## A table of formation energy, density, volume per atom and Young's modulus for crystals that contain hafnium

Below are calculated values of the formation energy, density, volume per atom and Young's modulus for 20 crystals that contain hafnium, obtained with MACE-MPA-0+D3(BJ) in MACE.

<table>
<tr><th>crystal</th><th>structure</th><th>formation energy (eV/atom)</th><th>density (g/cm³)</th><th>volume per atom (Å³)</th><th>Young's modulus (GPa)</th></tr>
<tr><td>ZrHfO4</td><td>I-4m2</td><td>-3.6402</td><td>6.4</td><td>14.43</td><td>100</td></tr>
<tr><td>Sc2HfSiO7</td><td>Cm</td><td>-3.5006</td><td>4.7</td><td>13.09</td><td>115</td></tr>
<tr><td>HfTiO4</td><td>Pmc2_1</td><td>-3.3447</td><td>4.2</td><td>18.91</td><td>71</td></tr>
<tr><td>Zr2HfSiO8</td><td>C222</td><td>-3.3250</td><td>5.5</td><td>12.89</td><td>134</td></tr>
<tr><td>HfSiO4</td><td>Pmn2_1</td><td>-3.1867</td><td>7.4</td><td>10.06</td><td>323</td></tr>
<tr><td>HfSi2SnO8</td><td>I-4m2</td><td>-2.8778</td><td>6.2</td><td>10.82</td><td>249</td></tr>
<tr><td>HfSnO4</td><td>Pmn2_1</td><td>-2.8377</td><td>8.0</td><td>12.47</td><td>244</td></tr>
<tr><td>ZrHfGe2O8</td><td>I-4m2</td><td>-2.7760</td><td>6.3</td><td>11.87</td><td>210</td></tr>
<tr><td>HfGeO4</td><td>P2_12_12</td><td>-2.7517</td><td>8.1</td><td>10.73</td><td>207</td></tr>
<tr><td>ZrHfSn2O8</td><td>Cmm2</td><td>-2.7468</td><td>7.0</td><td>12.63</td><td>221</td></tr>
<tr><td>ZrHfGe2O8</td><td>Cmm2</td><td>-2.6852</td><td>6.8</td><td>11.11</td><td>247</td></tr>
<tr><td>HfSiGe2O8</td><td>Cmmm</td><td>-2.5318</td><td>6.8</td><td>9.77</td><td>350</td></tr>
<tr><td>BaHfAs2O8</td><td>P-3m1</td><td>-2.3916</td><td>5.0</td><td>16.49</td><td>91</td></tr>
<tr><td>Hf4As2BrClO4</td><td>P1</td><td>-2.3099</td><td>9.1</td><td>15.92</td><td>117</td></tr>
<tr><td>HfZn2SnO6</td><td>R3</td><td>-2.3014</td><td>7.5</td><td>11.63</td><td>200</td></tr>
<tr><td>ZrHfBr2Cl6</td><td>P1</td><td>-1.9621</td><td>3.7</td><td>29.12</td><td>19</td></tr>
<tr><td>ZrHfBr4Cl4</td><td>P2</td><td>-1.8866</td><td>4.0</td><td>30.11</td><td>19</td></tr>
<tr><td>ZrHfBr6Cl2</td><td>P1</td><td>-1.8045</td><td>4.4</td><td>31.07</td><td>18</td></tr>
<tr><td>Zr3HfS8</td><td>C2/c</td><td>-1.5311</td><td>4.9</td><td>20.12</td><td>95</td></tr>
<tr><td>ZrHfTi2S8</td><td>Pm</td><td>-1.4707</td><td>4.7</td><td>18.38</td><td>93</td></tr>
</table>

On the whole, crystals with a higher Young's modulus tend to have a smaller volume per atom, although the trend is not without exceptions. HfSnO4 and HfGeO4 go against this tendency: with a Young's modulus of 244 GPa, HfSnO4 exceeds HfGeO4 (207 GPa) in this respect, yet its volume per atom, 12.47 Å³, is larger than that of HfGeO4, 10.73 Å³. ZrHfSn2O8 likewise breaks the pattern when set beside HfZn2SnO6. With 221 GPa, its Young's modulus is higher than the 200 GPa of HfZn2SnO6, but its volume per atom (12.63 Å³) is larger than that of HfZn2SnO6 (11.63 Å³). Averaged over the 15 crystals that contain oxygen, the Young's modulus is 192 GPa, whereas the remaining crystals average 49 GPa.